We ran LDA calculations in GPAW 26.7.0 for 15 films with (100) faces. The table shows the resulting band gap and electron affinity. All calculations start from structures relaxed with r2SCAN.

```
crystal        crystal structure    film  band gap (eV)  electron affinity (eV)
GaInS3(100)                 C2/m   8.0 Å          1.299                     5.4
CdHgS2(100)               Pca2_1   3.6 Å          1.442                     4.3
Li2SO4(100)               P2_1/c   8.1 Å          5.904                     1.5
ZrO2(100)               P4_2/mnm   9.7 Å          3.849                     4.0
GeO2(100)                 rutile  11.1 Å          2.046                     6.5
GaTlSe2(100)              I4/mcm   4.0 Å          0.809                     5.0
AlGa2As3(100)               Imm2   4.0 Å          1.697                     3.9
TlS(100)                  I4/mcm   3.8 Å          0.994                     4.5
GeSnO4(100)              P-42_1m   9.2 Å          1.475                     6.5
HfSnO4(100)                 Cmmm  10.2 Å          1.123                     6.5
GaAlAs2(100)              Pmn2_1  12.2 Å          0.940                     4.4
BPS4(100)                    I-4   5.3 Å          2.342                     3.4
NaHS(100)                 P2_1/m  11.3 Å          2.680                     2.5
SiO2(100)                 C222_1   4.3 Å          6.034                     2.3
InI(100)                    Cmcm   9.5 Å          1.774                     3.6
```

A larger band gap mostly goes with a smaller electron affinity here. Compare GeO2(100) (band gap 2.046 eV, electron affinity 6.5 eV) with GaAlAs2(100) (band gap 0.940 eV, electron affinity 4.4 eV). Here the crystal with the larger band gap has the larger electron affinity. GeSnO4(100) and TlS(100) are another exception. GeSnO4(100) has the larger band gap, with 1.475 eV against 0.994 eV. Yet its electron affinity is larger, with 6.5 eV against 4.5 eV.